## Density of states near the Fermi level and mean nearest-neighbour distance for films that contain nitrogen

The table below lists the density of states near the Fermi level and mean nearest-neighbour distance of 12 films that contain nitrogen. All values were calculated with PBE in Quantum ESPRESSO 7.5.

\begin{tabular}{lrrrr}
\hline
crystal & crystal structure & film & DOS within 0.2 eV of the Fermi level (states/eV per atom) & mean nearest-neighbour distance (Å) \\
\hline
ZrHf2CN2(001) & I4/mmm & 6.9 Å & 0.26 & 2.24 \\
ZrHf4N5(010) & Immm & 4.5 Å & 0.45 & 2.23 \\
Ti2BrN(11-20) & P-6m2 & 9.3 Å & 0.81 & 2.20 \\
Hf3N2(11-20) & R-3m & 9.7 Å & 0.50 & 2.18 \\
Ca2WN2(010) & C2/m & 5.2 Å & 0.53 & 2.11 \\
Ta2NbN3(10-10) & P-62m & 4.4 Å & 1.01 & 2.11 \\
Ti2NbN3(001) & I4/mmm & 6.5 Å & 0.36 & 2.09 \\
HfWN2(11-20) & P-6m2 & 7.3 Å & 0.29 & 2.08 \\
WMoN2(11-20) & P6\_3/mmc & 5.7 Å & 0.58 & 2.08 \\
Nb3VN4(11-20) & P-6m2 & 4.4 Å & 0.74 & 2.06 \\
HfNbN2(11-20) & P-6m2 & 4.6 Å & 0.73 & 2.05 \\
Ti3CN2(10-10) & P-3m1 & 7.9 Å & 0.41 & 1.99 \\
\hline
\end{tabular}

Knowing the density of states near the Fermi level of a crystal here does not tell you much about its mean nearest-neighbour distance.